Crystals that contain oxygen and their calculated density, mean nearest-neighbour distance and band gap

We collect here the density, mean nearest-neighbour distance and band gap of 7 crystals that contain oxygen. Each value was computed with HSE12 using the unnamed plane-wave code.

```
crystal          density (g/cm³)  mean nearest-neighbour distance (Å)  band gap (eV)
W18O49 (P2/m)                7.8                                 1.87           0.00
Ti3WO8 (Immm)                6.0                                 1.94           0.00
WSi3O8 (Immm)                6.4                                 1.79           1.89
Mg2VO3 (C2/m)                4.3                                 2.09           3.47
TeO3 (R-3c)                  6.4                                 1.90           3.61
CaO (rock salt)              3.4                                 2.39           5.83
Y2O3 (P-3m1)                 5.6                                 2.26           6.24
```

At 2.39 Å, the mean nearest-neighbour distance of CaO is the largest in the set. At 1.79 Å, that of WSi3O8 is the smallest. The data show a tendency for the mean nearest-neighbour distance and the density to move in opposite directions. A crystal with a larger mean nearest-neighbour distance mostly has a lower density. The trend does not hold for W18O49 relative to WSi3O8. The mean nearest-neighbour distance is larger for W18O49 (1.87 Å) than for WSi3O8 (1.79 Å). The density of W18O49 (7.8 g/cm³) is nonetheless higher than that of WSi3O8 (6.4 g/cm³).